Computed volume per atom and density across crystals that contain lead

For 8 crystals that contain lead, the volume per atom and density were calculated with PET-OMAD-S using UPET, and the results are given below.

\begin{tabular}{lrrr}
\hline
crystal & structure & volume per atom (Å³) & density (g/cm³) \\
\hline
PbI2 & rutile & 44.8 & 5.69 \\
RbPbBr3 & cubic perovskite & 40.3 & 4.39 \\
Na2PbPBr & Cmmm & 28.3 & 4.27 \\
SnPbSeS & I-4m2 & 26.1 & 6.95 \\
ZnCd3Pb2Se6 & P4/mmm & 23.8 & 7.49 \\
GeSnPb3C3 & P3m1 & 20.6 & 8.56 \\
GePb5C4 & P3m1 & 20.5 & 9.35 \\
Hf3Pb3N8 & Imm2 & 14.2 & 10.63 \\
\hline
\end{tabular}

Most crystals with a higher density show a smaller volume per atom, although the pattern is not strict. PbI2 has a higher density than Na2PbPBr (5.69 g/cm³ against 4.27 g/cm³), yet its volume per atom is larger: 44.8 Å³ against 28.3 Å³. Density is mean atomic mass divided by volume per atom. For PbI2 the mean atomic mass is 153.67 u, for Na2PbPBr it is 72.81 u. This larger mass more than offsets the larger volume per atom of PbI2, which makes PbI2 the denser crystal.